# Calculated maximum atomic spin moment and Fermi velocity for crystals that contain nickel

This page collects the maximum atomic spin moment and Fermi velocity of 11 crystals that contain nickel, as calculated with WC in FLEUR. For the structures, we used geometries relaxed with PBEsol. The mean atomic mass is not a calculated result. It follows directly from the chemical formula.

| crystal | structure | max. spin moment of an atom (μB) | mean Fermi velocity (×10⁵ m/s) | mean atomic mass (u) |
|---|---|---|---|---|
| MnFeNiPd | Pmm2 | 3.34 | 3.08 | 68.97 |
| CdFeNiPb | P4mm | 2.60 | 2.82 | 108.54 |
| CoNiRu2 | Pmm2 | 1.22 | 2.70 | 79.94 |
| FeNi2Pd | R3m | 2.71 | 2.68 | 69.91 |
| MnCoNiPd | Pmm2 | 3.24 | 2.63 | 69.75 |
| MnCoNiPt | Pmmm | 2.84 | 2.55 | 91.91 |
| FeCoNi | Imm2 | 2.52 | 2.44 | 57.82 |
| NiCu | P4/nmm | 0.38 | 2.26 | 61.12 |
| CoNi | CsCl type | 1.69 | 2.24 | 58.81 |
| NiCu | CsCl type | 0.01 | 2.15 | 61.12 |
| LiNiO2 | C2/m | 0.73 | 1.45 | 24.41 |

Crystals with a higher mean atomic mass mostly show a higher Fermi velocity as well, with some exceptions. Comparing MnCoNiPt and MnFeNiPd shows an exception. The mean atomic mass is higher for MnCoNiPt (91.91 u) than for MnFeNiPd (68.97 u). The Fermi velocity, however, is lower for MnCoNiPt (2.55 ×10⁵ m/s) than for MnFeNiPd (3.08 ×10⁵ m/s). Taking only the 4 crystals that contain iron, the mean Fermi velocity is 2.75 ×10⁵ m/s. For the others it is 2.28 ×10⁵ m/s. The Fermi velocity ranges from 1.45 ×10⁵ m/s for LiNiO2 up to 3.08 ×10⁵ m/s for MnFeNiPd.